I ran HISS calculations in the unnamed plane-wave code for 11 crystals that contain nickel, and the table gives their transverse speed of sound and shear modulus.

```
crystal         structure  transverse speed of sound (km/s)  shear modulus (GPa)
TiNiGe       half-Heusler                             3.823                  100
Sr2NiCuAs2          P-6m2                             2.576                   38
NiGe2            fluorite                             2.272                   39
Ti2NiPtGe2          P-4m2                             3.160                   86
Ti4Ni3PtGe4         P-43m                             3.429                   91
Sr2NiCuSb2          P-6m2                             2.226                   29
Ti4NiPt3Ge4         P-43m                             2.942                   82
Sr2NiCuP2           P-6m2                             2.970                   43
NiCuPd4Sn2           Pmmm                             2.213                   53
NiSi2            fluorite                             3.446                   59
NiMo3               Pm-3n                             3.380                  118
```

Where the shear modulus is higher, the transverse speed of sound is mostly higher too. An exception to this is NiCuPd4Sn2. Its shear modulus (53 GPa) is higher than that of Sr2NiCuAs2 (38 GPa), yet its transverse speed of sound (2.213 km/s) is lower than the 2.576 km/s of Sr2NiCuAs2. Comparing Ti2NiPtGe2 with NiSi2 gives another exception, since for Ti2NiPtGe2 a higher shear modulus (86 GPa against 59 GPa) comes together with a transverse speed of sound that is lower (3.160 km/s against 3.446 km/s). For the crystals that contain strontium, 3 in all, the mean shear modulus comes to 37 GPa, against 78 GPa for the remaining ones. Along Sr2NiCuP2 43 GPa, Sr2NiCuAs2 38 GPa, Sr2NiCuSb2 29 GPa, where one element moves down its group, the shear modulus falls step by step.

Not all of these crystals are known to be makeable, and some exist only on paper. Calculations like these do not settle that.